The table lists elastic constant C11, elastic constant C44 and Young's modulus for 12 crystals with the half-Heusler structure, calculated with MACE-MPA-0 in MACE.

```
crystal  C11 (GPa)  C44 (GPa)  Young's modulus (GPa)
LiInSn          39       11.4                     25
LiZnAs          95       37.3                     82
YAlAu           97       18.7                     56
LiZnP          127       45.6                    110
FeSiAs         130        6.0                     25
ZnAlCo         147       21.3                     67
NiReSb         210       21.7                     74
ZrPtGe         214       72.6                    150
PtMoSi         219       42.9                     54
HfIrAs         256       59.2                    156
LiZnN          257       69.0                    198
NbCoGe         293       82.5                    209
```

Young's modulus and elastic constant C44 tend to rise together: where Young's modulus is higher, elastic constant C44 is mostly higher. The tendency does not hold for ZnAlCo and PtMoSi. Although the Young's modulus of ZnAlCo (67 GPa) is higher than that of PtMoSi (54 GPa), its elastic constant C44 (21.3 GPa) is lower than that of PtMoSi (42.9 GPa).